# Calculated maximum shift of a host atom and maximum gap near the Fermi level of point defects in crystals that contain phosphorus

For 15 point defects in crystals that contain phosphorus, the maximum shift of a host atom and maximum gap near the Fermi level were calculated with r2SCAN using VASP 6.6.1, and the results are given below.

| crystal | crystal structure | defect | max. shift of a host atom (Å) | max. gap near the Fermi level (eV) |
|---|---|---|---|---|
| K4ZnAsP | R3m | P-on-As antisite, cell of 28 atoms | 0.07 | 1.230 |
| Al3Sb2P | Imm2 | P-on-Sb antisite, cell of 30 atoms | 0.23 | 1.251 |
| B2AsP | P-4m2 | P interstitial, cell of 33 atoms | 0.98 | 0.526 |
| GaAlP2 | P3m1 | H interstitial, cell of 37 atoms | 0.47 | 1.329 |
| Al3GaP4 | Cm | P vacancy (site 2 of 4), cell of 31 atoms | 0.26 | 1.079 |
| Al2Ga3As4P | R3m | O interstitial, cell of 31 atoms | 0.49 | 1.468 |
| Sc2AsPO8 | I-4m2 | As-on-Sc antisite (site 2 of 2), cell of 36 atoms | 0.17 | 3.609 |
| Al4SbAs2P | Pmm2 | P-on-Al antisite (next to 2 As, 1 P and 1 Sb), cell of 32 atoms | 0.13 | 0.329 |
| Na6AsPS8 | P-4 | As-on-S antisite (next to 1 P), cell of 32 atoms | 0.22 | 0.650 |
| BP | zinc blende | B-on-P antisite, cell of 54 atoms | 0.12 | 1.217 |
| Al4As3P | Pmm2 | P vacancy, cell of 31 atoms | 0.27 | 0.849 |
| Al5AsP4 | I-4 | Al-on-As antisite, cell of 40 atoms | 0.17 | 0.508 |
| AlGa2InP4 | Amm2 | In-on-Al antisite, cell of 32 atoms | 0.14 | 1.559 |
| In2AsP | P3m1 | As vacancy, cell of 35 atoms | 0.45 | 0.519 |
| YPO4 | I4_1/amd | P vacancy, cell of 35 atoms | 0.34 | 3.094 |

Within this table, the maximum gap near the Fermi level does not follow the maximum shift of a host atom in any clear way. The largest maximum shift of a host atom in the table belongs to the P interstitial in B2AsP, at 0.98 Å, and the smallest to the P-on-As antisite in K4ZnAsP, at 0.07 Å.